The table lists the band gaps of 8 crystals that contain silicon, calculated with LDA in SIESTA 5.4.2. Before these calculations, each structure was relaxed with PBEsol. The mean atomic mass is not a calculated result. It follows from the formula.

| crystal | mean atomic mass (u) | band gap (eV) |
|---|---|---|
| Si2GeN4 (P2_1/m) | 26.40 | 3.568 |
| Si3N4 (P31c) | 20.04 | 4.473 |
| CdCu2SiTe4 (I-42m) | 97.25 | 0.438 |
| Si4Ge3C (P-43m) | 42.78 | 0.000 |
| ZnSiN2 (R3m) | 30.37 | 0.907 |
| Ir2RuSi6 (I4/mmm) | 72.67 | 0.000 |
| SiGe4Sn3 (Cm) | 84.34 | 0.000 |
| HfSi2N4 (Pm) | 41.53 | 2.353 |

In most cases, the band gap is smaller where the mean atomic mass is higher. CdCu2SiTe4 runs against this: its mean atomic mass is higher than that of Si4Ge3C (97.25 u against 42.78 u), yet its band gap is larger (0.438 eV against 0.000 eV). Mean band gap: 2.825 eV for the 4 crystals that contain nitrogen, 0.110 eV for the rest.